### Crystals that contain gallium: calculated Young's modulus and volume per atom

The table below lists the Young's modulus and volume per atom of 6 crystals that contain gallium, all of which were calculated with PBE in VASP 6.6.1.

| crystal | Young's modulus (GPa) | volume per atom (Å³) |
|---|---|---|
| Al3GaSb4 (P-43m) | 72.56 | 30.195 |
| Ga3In3AsP5 (P3m1) | 91.06 | 24.089 |
| NaGa2Cd (Heusler) | 18.01 | 21.359 |
| Ga2CO (P3m1) | 150.88 | 12.828 |
| Sc2GaInO6 (R3) | 185.29 | 11.839 |
| GaAlN2 (P-4m2) | 276.44 | 11.196 |

Crystals with a larger volume per atom tend to have a lower Young's modulus, although the trend is not strict. Not all crystals follow the trend, as Al3GaSb4 and NaGa2Cd show. The volume per atom is larger for Al3GaSb4 (30.195 Å³ versus 21.359 Å³), but the Young's modulus of Al3GaSb4, 72.56 GPa, is higher than that of NaGa2Cd, 18.01 GPa. Of all the crystals listed, Al3GaSb4 shows the largest volume per atom (30.195 Å³) and GaAlN2 the smallest (11.196 Å³).